**Crystals of space group P-6m2, calculated shear modulus, elastic constant C12, volume per atom and elastic constant C44**

This memo covers 8 crystals of space group P-6m2. Their shear modulus, elastic constant C12, volume per atom and elastic constant C44 were calculated with UPET 0.3.1 using PET-OMAD-S, and the results are tabulated below.

```
crystal    shear modulus (GPa)  C12 (GPa)  volume per atom (Å³)  C44 (GPa)
VWN2                       193      190.7                   9.3     184.43
ZrHfTiN3                   143      153.3                  10.8     120.08
Ru6WMo                     140      222.1                  13.8     127.54
Sc2Cd2P2C                   41       80.7                  18.7      40.60
CaMg14Ta                    20       36.0                  22.4      19.27
Cd4P2Se                     11       53.0                  27.0       3.22
NaCa6LiN2                    7       14.3                  28.1       0.86
KSn2AsBr2                   11       24.2                  29.9      16.08
```

Crystals whose elastic constant C44 is higher mostly show a higher elastic constant C12 as well. VWN2 and Ru6WMo are an exception: the elastic constant C44 of VWN2 is higher (184.43 GPa against 127.54 GPa), but its elastic constant C12 of 190.7 GPa is lower than that of Ru6WMo (222.1 GPa). Ru6WMo shows the highest elastic constant C12 in the table, at 222.1 GPa, whilst NaCa6LiN2 shows the lowest, at 14.3 GPa.